### A table of mean nearest-neighbour distance, work function and density of states near the Fermi level for films with (010) faces that contain silicon

Here are the mean nearest-neighbour distance, work function and density of states near the Fermi level I calculated for 8 films with (010) faces that contain silicon, using PBEsol as implemented in VASP.

| crystal | crystal structure | film | mean nearest-neighbour distance (Å) | work function (eV) | DOS within 0.2 eV of the Fermi level (states/eV per atom) |
|---|---|---|---|---|---|
| HfTiSi2(010) | Pmc2_1 | 5.1 Å | 2.50 | 4.2 | 1.1 |
| TaWSi(010) | – | 9 Å, Ta at the surface | 2.53 | 4.1 | 0.9 |
| LaSi(010) | Pnma | 7.9 Å | 2.74 | 2.9 | 0.8 |
| TiSi(010) | Cmmm | 16.5 Å | 2.62 | 3.7 | 0.6 |
| NiPtSiGe(010) | P2_1/m | 7.1 Å | 2.31 | 4.8 | 0.5 |
| PdPtSi(010) | C2/m | 3.9 Å | 2.39 | 5.2 | 0.5 |
| NiPtSi2(010) | Pmn2_1 | 10.7 Å | 2.33 | 4.9 | 0.3 |
| CoPtSi2(010) | Pmc2_1 | 11.8 Å | 2.28 | 4.8 | 0.3 |

Of all the crystals in the table, PdPtSi(010) has the largest work function, at 5.2 eV, while LaSi(010) has the smallest, at 2.9 eV. The mean nearest-neighbour distance tends to move opposite to the work function, in the sense that crystals whose work function is larger mostly have a smaller mean nearest-neighbour distance. Not every pair fits, though. PdPtSi(010) has a work function of 5.2 eV and CoPtSi2(010) one of 4.8 eV, so PdPtSi(010) is the one with the larger work function, and still its mean nearest-neighbour distance of 2.39 Å is larger than the 2.28 Å of CoPtSi2(010). Among the crystals that contain platinum, of which there are 4, the mean work function comes to 4.9 eV. The other crystals have a mean of 3.7 eV.